In the table that follows, 7 crystals of space group P-4m2 that contain selenium are listed together with their volume per atom and lattice parameter c, as calculated with PET-MAD-S 1.6+D3(BJ) in UPET 0.3.1. No calculation enters the mean atomic mass, which is fixed by the formula of each crystal.

```
crystal  volume per atom (Å³)  c (Å)  mean atomic mass (u)
Cd2TeSe                31.416   6.34                   108
Cd2SeS                 26.607   5.97                    84
Zn2SeS                 20.779   5.50                    60
ZrHfSe4                23.867   6.81                    98
Hg2SeS                 27.451   6.03                   128
Zn2TeSe                25.087   5.86                    84
Mg2SeS                 24.087   5.77                    40
```

The largest lattice parameter c in the table is found for ZrHfSe4 (6.81 Å), and the smallest lattice parameter c for Zn2SeS (5.50 Å). The lattice parameter c and the mean atomic mass are broadly related in the same sense, a larger lattice parameter c usually going with a higher mean atomic mass. Comparison of ZrHfSe4 with Hg2SeS shows a departure from this pattern. The lattice parameter c of ZrHfSe4 is larger (6.81 Å compared with 6.03 Å), whereas its mean atomic mass is lower (98 u compared with 128 u). When the 4 crystals that contain sulfur are taken separately, their lattice parameters c average 5.82 Å. The other crystals average 6.34 Å. In the series Zn2SeS 5.50 Å, Cd2SeS 5.97 Å, Hg2SeS 6.03 Å, in which a single element is replaced by the next one down its group, the lattice parameter c rises at each step.